**Table of effective hole mass, band gap and effective electron mass for crystals that contain carbon**

The table lists 7 crystals that contain carbon with their effective hole mass, band gap and effective electron mass. All values were calculated with GFN1-xTB in tblite 0.8.0. The crystal structures had been relaxed with r2SCAN before these calculations.

```
crystal	structure	hole mass (mₑ)	band gap (eV)	electron mass (mₑ)
SiC	R3m	0.927	2.3	0.58
Si7GeC8	P3m1	0.996	2.4	0.54
Si7GeC8	R3m	1.002	2.1	0.58
ZrSi7C8	P3m1	1.455	0.9	1.70
Si6SnC7	R3m	1.557	2.0	0.77
Si7PbC8	P3m1	1.603	1.5	0.57
Si7SnC8	P3m1	1.723	1.9	0.82
```

In most cases, the crystal with the larger band gap has the smaller effective hole mass. Some pairs break this pattern. Against the trend, the effective hole mass of Si7SnC8 is larger than that of ZrSi7C8, at 1.723 mₑ against 1.455 mₑ. This holds although the band gap of Si7SnC8 is larger, at 1.9 eV against 0.9 eV. In the series Si7GeC8 (P3m1) 2.4 eV, Si7SnC8 1.9 eV, Si7PbC8 1.5 eV, only one element changes, moving down its group. The band gap decreases every time. Si7GeC8 (P3m1) has the largest band gap, with 2.4 eV. ZrSi7C8 has the smallest, with 0.9 eV.